# Computed mean nearest-neighbour distance and density of states near the Fermi level for films that contain tantalum

For 13 films that contain tantalum, the mean nearest-neighbour distance and density of states near the Fermi level were obtained from PBE calculations in VASP 6.6.1 and are collected in the following table.

```
crystal	crystal structure	film	mean nearest-neighbour distance (Å)	DOS within 0.2 eV of the Fermi level (states/eV per atom)
Ta2Ni(101)	I4/mcm	9.6 Å	2.54	1.101
Ta2Mo(001)	Fmmm	13.6 Å	2.70	0.984
TaNbP2(100)	Imm2	5.0 Å	2.51	0.952
HfTi2TaSi4(010)	–	10 Å, Ta at the surface	2.50	0.684
TiTaSi2(11-20)	R-3m	3.6 Å	2.45	0.636
TaC(11-20)	WC type	10.7 Å	2.19	0.612
Hf3Ta2W5C5(11-20)	–	8 Å, Ta at the surface	2.12	0.581
Ta4Nb2V3C9(001)	–	14 Å, Nb at the surface	2.13	0.580
TaN(11-20)	WC type	5.9 Å	2.12	0.576
Ta2N(10-10)	CdI2 type	13.4 Å	2.15	0.571
Ta2NbC3(001)	Immm	9.5 Å	2.17	0.407
Ta2Nb3C5(001)	–	11 Å, Ta at the surface	2.18	0.402
ZrTaC2(110)	P4/mmm	9.2 Å	2.22	0.230
```

The highest density of states near the Fermi level in the table is found for Ta2Ni(101) (1.101 states/eV per atom), and the lowest for ZrTaC2(110) (0.230 states/eV per atom). Crystals with a larger mean nearest-neighbour distance tend to have a higher density of states near the Fermi level as well.

A deviation is observed for ZrTaC2(110) compared with Hf3Ta2W5C5(11-20). Its mean nearest-neighbour distance is larger (2.22 Å against 2.12 Å), but its density of states near the Fermi level (0.230 states/eV per atom) is lower than that of Hf3Ta2W5C5(11-20) (0.581 states/eV per atom). Another deviation is observed for Ta2Nb3C5(001), whose mean nearest-neighbour distance is larger than that of Ta4Nb2V3C9(001) (2.18 Å versus 2.13 Å). Nevertheless, the density of states near the Fermi level obtained for Ta2Nb3C5(001), 0.402 states/eV per atom, is lower than the 0.580 states/eV per atom found for Ta4Nb2V3C9(001). A mean density of states near the Fermi level of 0.469 states/eV per atom is obtained for the 6 crystals that contain carbon, and one of 0.786 states/eV per atom for the remaining crystals.